The 11 point defects in crystals that contain chlorine in the table below are compared by their maximum atomic spin moment and maximum gap near the Fermi level. Every entry is a calculated value, obtained with mBJ as implemented in VASP. The geometries were not optimised in these calculations but taken from an earlier relaxation with r2SCAN.

```
crystal       crystal structure                                             defect  max. spin moment of an atom (μB)  max. gap near the Fermi level (eV)
BaClF                    P4/nmm                        F vacancy, cell of 23 atoms                              0.00                                4.17
Ba2TlPCl2                 P-6m2                Tl-on-Ba antisite, cell of 24 atoms                              0.10                                0.76
Na3ClO                    Pm-3m                         Se-doped, cell of 40 atoms                              0.12                                4.73
KCl                   rock salt                        K vacancy, cell of 31 atoms                              0.14                                8.08
Rb2PbCl6                  Fm-3m                         Bi-doped, cell of 36 atoms                              0.14                                3.51
CsCl                  rock salt                       Cs vacancy, cell of 31 atoms                              0.14                                7.34
YClO                     P4/nmm                         Ba-doped, cell of 24 atoms                              0.19                                5.77
CsClO3                   P2_1/m                                             25% Se                              0.24                                4.87
Ba2BiSbCl2O4               Amm2  Bi-on-Ba antisite (site 2 of 2), cell of 30 atoms                              0.48                                2.40
SrClF                    P4/nmm                         Te-doped, cell of 24 atoms                              0.49                                4.79
Hg3S2Cl2                  I2_13                                             25% Se                              0.53                                1.61
```

The maximum atomic spin moment does not appear to follow the maximum gap near the Fermi level in any recognisable way here. Of all the entries, Hg3S2Cl2 with 25% Se shows the largest maximum atomic spin moment and the F vacancy in BaClF the smallest: 0.53 μB against 0.00 μB. Se-doped Na3ClO and Te-doped SrClF have nearly the same maximum gap near the Fermi level, 4.73 eV and 4.79 eV, but clearly different maximum atomic spin moments: 0.12 μB and 0.49 μB.